Formation energy and volume per atom across crystals of space group Pmmn

Using VASP with PBE, we obtained the formation energy and volume per atom of 9 crystals of space group Pmmn, listed in the table below.

| crystal | formation energy (eV/atom) | volume per atom (Å³) |
|---|---|---|
| InHg3 | 0.00 | 27.22 |
| AlCu3 | -0.19 | 12.53 |
| Sc2VCrC4 | -0.44 | 10.54 |
| NiSi | -0.46 | 11.71 |
| ScVBC | -0.49 | 11.45 |
| Ta4VFe5B5 | -0.58 | 10.77 |
| ZrHfSe4 | -1.05 | 24.08 |
| ZrHfS4 | -1.31 | 20.63 |
| ZrHfO4 | -3.47 | 11.38 |

In these data, the formation energy does not follow the volume per atom in any clear way. ScVBC and ZrHfO4 nearly match in volume per atom (11.45 Å³ and 11.38 Å³). In formation energy they are clearly apart, with -0.49 eV/atom for ScVBC and -3.47 eV/atom for ZrHfO4. Whether each of these crystals can actually be made is not settled by such calculations, and some are known only on paper.